# Calculated density and transverse speed of sound of crystals of three elements

The table lists density and transverse speed of sound for 7 crystals of three elements, calculated with PBEsol in VASP.

| crystal | structure | density (g/cm³) | transverse speed of sound (km/s) |
|---|---|---|---|
| InNiAu2 | P4/mmm | 14.6 | 1.5 |
| HfAlPd2 | P6_3/mmc | 10.5 | 2.4 |
| Be5HgTe6 | Cm | 5.9 | 2.4 |
| InB2N3 | P3m1 | 5.7 | 4.4 |
| Al2BiAs | P-4m2 | 5.2 | 2.4 |
| Ba2SO | P4/mmm | 5.0 | 2.5 |
| Al4P3N | R3m | 2.5 | 4.2 |

The density is highest for InNiAu2, at 14.6 g/cm³, and lowest for Al4P3N, at 2.5 g/cm³. By and large, the crystals with the higher density are those with the lower transverse speed of sound. Against this tendency, the density of InB2N3 exceeds that of Ba2SO (5.7 g/cm³ against 5.0 g/cm³), while its transverse speed of sound is higher: 4.4 km/s against 2.5 km/s.